Table of crystals that contain aluminium: densities of states near the Fermi level

Calculated densities of states near the Fermi level are given for 19 crystals that contain aluminium. The calculations were done with LAK in VASP. Relaxation of the structures was done beforehand, with r2SCAN. Unlike the other columns, the mean atomic mass is taken from the formula. No calculation is needed for it.

| crystal | structure | DOS within 0.2 eV of the Fermi level (states/eV per atom) | mean atomic mass (u) |
|---|---|---|---|
| AlCu6Ir | R-3m | 0.48 | 75.06 |
| TiTaAl2 | P4/mmm | 0.57 | 70.70 |
| Zr4Al3 | P6/mmm | 0.41 | 63.69 |
| Mn4Al5Ni | P4/mmm | 0.52 | 41.34 |
| Al5CuPt | Cm | 0.30 | 56.22 |
| TiAl3 | P4/mmm | 0.66 | 32.20 |
| TiAl3 | C2/m | 0.48 | 32.20 |
| Mn5Al4Ga | P4/mmm | 0.48 | 45.23 |
| AlCoRu | half-Heusler | 0.62 | 62.33 |
| LaNbAlPbO6 | F-43m | 0.54 | 56.20 |
| Ta3Al5 | Pmmm | 0.42 | 84.72 |
| Al3CoNiCu | Amm2 | 0.38 | 43.69 |
| TiTaAl6 | Cmmm | 0.26 | 48.84 |
| TiAl2 | Cmmm | 0.38 | 33.94 |
| ZnAl2GeO6 | P4/mmm | 0.16 | 28.80 |
| ScAl2 | cubic Laves | 0.54 | 32.97 |
| Al2Mo | Cmmm | 0.68 | 49.97 |
| HfTaAlC | P-6m2 | 0.32 | 99.61 |
| Al2W | Cmmm | 0.55 | 79.27 |

At the top of the range in density of states near the Fermi level stands Al2Mo, with 0.68 states/eV per atom. At the bottom stands ZnAl2GeO6, with 0.16 states/eV per atom. Between density of states near the Fermi level and mean atomic mass, no clear connection appears in this table.